The table below lists the density of states near the Fermi level and maximum atomic spin moment of 9 crystals of four elements, all calculated with SCAN in VASP. We did not relax the structures with the same method: that step had already been done with rev-vdW-DF2.

```
crystal	structure	DOS within 0.2 eV of the Fermi level (states/eV per atom)	max. spin moment of an atom (μB)
TiSiSnC	R3m	0.491	0.4
VGe2SbTe5	P3m1	0.377	2.4
InFePI	P4mm	0.630	2.3
VMoSe2S2	P-6m2	0.286	1.0
VWSeS3	P3m1	0.182	1.0
CrWSb2Cl2	P-6m2	0.859	3.8
FeCuTeO	P4/nmm	0.642	3.7
FeCuSO	P4/nmm	0.524	3.8
VWTeSe3	P3m1	0.184	1.2
```

On the whole, the maximum atomic spin moment is larger where the density of states near the Fermi level is higher, although this is a tendency and not a strict rule. TiSiSnC and VWTeSe3 go against the tendency. Although the density of states near the Fermi level of TiSiSnC is higher (0.491 states/eV per atom versus 0.184 states/eV per atom), its maximum atomic spin moment is smaller than that of VWTeSe3 (0.4 μB versus 1.2 μB). Although InFePI and FeCuTeO are nearly equal in density of states near the Fermi level, at 0.630 states/eV per atom and 0.642 states/eV per atom, they differ clearly in maximum atomic spin moment, at 2.3 μB and 3.7 μB.